## Calculated minimum direct gaps of crystals that contain iodine

This table contains minimum direct gaps of 10 crystals that contain iodine, computed at the HSE06@PBE level with GPAW. The calculations were performed on structures relaxed in advance with PBE. No calculation is involved in the mean atomic mass, which is fixed by the formula.

```
crystal      structure  mean atomic mass (u)  minimum direct gap (eV)
TlGeI3          P2_1/m                 131.5                    2.716
Cs3SbAsI9         P3m1                 124.1                    2.093
Ba2SI2            Ibam                 112.1                    3.695
Ag2IBr          P4/nmm                 105.6                    3.320
Cs2PtI3Cl3         R3m                 105.3                    2.116
Cs2Ba2I3Cl3       Pmmm                 102.8                    4.694
CsCaI2Cl        P4/mmm                  92.4                    5.237
CsKICl             R3m                  83.6                    4.710
Sr2IBrCl2          R3m                  75.5                    5.189
RbIO4           I4_1/a                  46.1                    4.587
```

In general, the mean atomic mass is lower where the minimum direct gap is larger. One exception is given by CsCaI2Cl and RbIO4, with values of minimum direct gap of 5.237 eV and 4.587 eV and values of mean atomic mass of 92.4 u and 46.1 u. Here the crystal with the larger minimum direct gap, CsCaI2Cl, has the higher mean atomic mass.

The largest minimum direct gap in the table is found for CsCaI2Cl (5.237 eV), the smallest for Cs3SbAsI9 (2.093 eV). The 5 crystals that contain chlorine have a mean minimum direct gap of 4.389 eV, against 3.282 eV for the remaining crystals.